## Table of lattice parameter a and formation energy for crystals of space group F-43m that contain scandium

We calculated the lattice parameter a and formation energy of 8 crystals of space group F-43m that contain scandium with SevenNet-l3i5, using SevenNet 0.13.0, and the results are given below.

| crystal | a (Å) | formation energy (eV/atom) |
|---|---|---|
| Sc4ZnCdO8 | 8.96 | -2.865 |
| MgSc4ZnO8 | 8.81 | -3.095 |
| CaScPbBiO6 | 8.32 | -1.907 |
| BaSrScTaO6 | 8.25 | -3.184 |
| SrCaScReO6 | 8.06 | -2.603 |
| BaLiScTeO6 | 7.96 | -1.880 |
| SrScIr4 | 7.58 | -0.473 |
| CaMg4Sc | 6.04 | -0.015 |

The smallest lattice parameter a in the table belonged to CaMg4Sc (6.04 Å), the largest to Sc4ZnCdO8 (8.96 Å). A higher formation energy tended to go with a smaller lattice parameter a. Sc4ZnCdO8 and BaSrScTaO6 went against this. Sc4ZnCdO8 had the higher formation energy, -2.865 eV/atom against -3.184 eV/atom, but its lattice parameter a, 8.96 Å, was larger than the 8.25 Å of BaSrScTaO6. For the crystals that contain calcium, 3 in all, the mean lattice parameter a came to 7.47 Å. The others averaged 8.31 Å.